# Net spin moment per atom and density of states near the Fermi level for crystals that contain nickel, as calculated

For 10 crystals that contain nickel, the table gives the net spin moment per atom and density of states near the Fermi level. These are calculated values, obtained with LDA in GPAW. The crystal structures used here had been relaxed beforehand with PBEsol. The mean atomic mass is not a result of the calculations. It follows directly from the formula of each crystal.

```json
[
  {"crystal": "NiAg", "structure": "P4/mmm", "net moment per atom (μB)": 0.116, "DOS within 0.2 eV of the Fermi level (states/eV per atom)": 1.50, "mean atomic mass (u)": 83},
  {"crystal": "Co2NiAg", "structure": "Pmm2", "net moment per atom (μB)": 0.958, "DOS within 0.2 eV of the Fermi level (states/eV per atom)": 1.21, "mean atomic mass (u)": 71},
  {"crystal": "Al5NiW2", "structure": "P4/mmm", "net moment per atom (μB)": 0.000, "DOS within 0.2 eV of the Fermi level (states/eV per atom)": 0.58, "mean atomic mass (u)": 70},
  {"crystal": "Fe2NiPd", "structure": "P3m1", "net moment per atom (μB)": 1.539, "DOS within 0.2 eV of the Fermi level (states/eV per atom)": 1.03, "mean atomic mass (u)": 69},
  {"crystal": "CeAl2Ni", "structure": "Cmcm", "net moment per atom (μB)": 0.122, "DOS within 0.2 eV of the Fermi level (states/eV per atom)": 2.04, "mean atomic mass (u)": 63},
  {"crystal": "NiMoSi", "structure": "half-Heusler", "net moment per atom (μB)": 0.371, "DOS within 0.2 eV of the Fermi level (states/eV per atom)": 1.37, "mean atomic mass (u)": 61},
  {"crystal": "CoNi3", "structure": "P6_3/mmc", "net moment per atom (μB)": 0.884, "DOS within 0.2 eV of the Fermi level (states/eV per atom)": 1.55, "mean atomic mass (u)": 59},
  {"crystal": "FeNi3", "structure": "Pmmm", "net moment per atom (μB)": 1.065, "DOS within 0.2 eV of the Fermi level (states/eV per atom)": 1.06, "mean atomic mass (u)": 58},
  {"crystal": "Fe2Ni", "structure": "antifluorite", "net moment per atom (μB)": 2.074, "DOS within 0.2 eV of the Fermi level (states/eV per atom)": 1.19, "mean atomic mass (u)": 57},
  {"crystal": "Al5Co2NiCu2", "structure": "P4mm", "net moment per atom (μB)": 0.007, "DOS within 0.2 eV of the Fermi level (states/eV per atom)": 0.43, "mean atomic mass (u)": 44}
]
```

If we sort the crystals by mean atomic mass, their net spin moment per atom follows no clear pattern. Although Co2NiAg and Al5NiW2 are nearly equal in mean atomic mass, at 71 u and 70 u, they differ clearly in net spin moment per atom, at 0.958 μB and 0.000 μB.